### Point defects in crystals that contain molybdenum, with calculated defect formation energy, maximum gap near the Fermi level and maximum shift of a host atom

This page collects calculated values of defect formation energy, maximum gap near the Fermi level and maximum shift of a host atom for 9 point defects in crystals that contain molybdenum. All calculations were carried out in VASP with PBE+D3(BJ).

| crystal | crystal structure | defect | defect formation energy (eV) | max. gap near the Fermi level (eV) | max. shift of a host atom (Å) |
|---|---|---|---|---|---|
| WMoSeS3 | P3m1 | W-on-Mo antisite (next to 6 S), cell of 36 atoms | 0.157 | 0.619 | 0.004 |
| W2Mo2SeS7 | Pm | W-on-Mo antisite (next to 6 S), cell of 24 atoms | 0.191 | 0.824 | 0.006 |
| WMoSe2S2 | Cm | W-on-Mo antisite (next to 5 S and 1 Se), cell of 24 atoms | 0.199 | 0.737 | 0.006 |
| WMo3Te2Se3S3 | Pm | S-on-Se antisite (site 3 of 3), cell of 24 atoms | -0.395 | 0.502 | 0.038 |
| W3MoSe6S2 | P3m1 | Se vacancy (site 3 of 6), cell of 35 atoms | 3.000 | 0.433 | 0.089 |
| WMoSe4 | P-6m2 | Se-on-W antisite, cell of 24 atoms | 4.816 | 0.316 | 0.152 |
| Mo2TeSe2S | P3m1 | Te-on-Mo antisite (next to 3 S and 3 Se), cell of 24 atoms | 5.007 | 0.397 | 0.166 |
| Mo2TeSe3 | P3m1 | Se-on-Mo antisite (next to 6 Se), cell of 24 atoms | 4.695 | 0.259 | 0.218 |
| WMoTeSe3 | Imm2 | Mo vacancy, cell of 23 atoms | 4.936 | 0.204 | 0.466 |

The maximum shift of a host atom is largest for the Mo vacancy in WMoTeSe3 and smallest for the W-on-Mo antisite in WMoSeS3, with values of 0.466 Å and 0.004 Å respectively. Crystals with a larger maximum shift of a host atom tend to have a smaller maximum gap near the Fermi level, although the trend is not without exceptions. A case that does not fit is the comparison of the W-on-Mo antisite in W2Mo2SeS7 (maximum shift of a host atom 0.006 Å, maximum gap near the Fermi level 0.824 eV) with the W-on-Mo antisite in WMoSeS3 (maximum shift of a host atom 0.004 Å, maximum gap near the Fermi level 0.619 eV), where the larger maximum shift of a host atom is accompanied by a larger maximum gap near the Fermi level. Of the crystals in the table, 6 contain sulfur. Their mean maximum shift of a host atom is 0.052 Å, while that of the rest is 0.279 Å. The defects are neutral, and their energies refer to atoms exchanged with the pure elements.